## Table of mean nearest-neighbour distance, formation energy and density for crystals that contain arsenic

Here we compare 13 crystals that contain arsenic. We calculate their mean nearest-neighbour distance, formation energy and density with PBEsol, using VASP.

| crystal | structure | mean nearest-neighbour distance (Å) | formation energy (eV/atom) | density (g/cm³) |
|---|---|---|---|---|
| Cs2AsPH4O8 | Pm | 1.479 | −1.6965 | 3.48 |
| Al6InAs2N5 | Imm2 | 2.008 | −0.8005 | 4.26 |
| YAlAsP | Pmm2 | 2.501 | −0.6202 | 3.50 |
| Al5As4P | Cm | 2.425 | −0.4601 | 3.45 |
| GaIn2As2P | Cm | 2.457 | −0.2344 | 5.25 |
| AlIn5As5P | Pm | 2.560 | −0.2252 | 5.20 |
| Al5GaSb3As3 | P3m1 | 2.524 | −0.2167 | 4.22 |
| Ga2In2SbAsP2 | P1 | 2.456 | −0.1918 | 5.14 |
| In6As5P | P3m1 | 2.614 | −0.1916 | 5.45 |
| In6SbAs5 | Cm | 2.648 | −0.1565 | 5.61 |
| In5AsP3N | Imm2 | 2.457 | −0.0799 | 5.33 |
| Zn2SnPbAs4 | Ama2 | 2.503 | −0.0536 | 6.12 |
| WAsSe4 | I4_1/a | 2.564 | 0.0520 | 7.41 |

Crystals with a higher density mostly have a larger mean nearest-neighbour distance as well. Compare GaIn2As2P and Al5GaSb3As3. The density of GaIn2As2P is higher, 5.25 g/cm³ against 4.22 g/cm³, but its mean nearest-neighbour distance is smaller: 2.457 Å against 2.524 Å. Al6InAs2N5 and Al5GaSb3As3 have nearly the same density, 4.26 g/cm³ and 4.22 g/cm³, yet their mean nearest-neighbour distance differs clearly: 2.008 Å against 2.524 Å.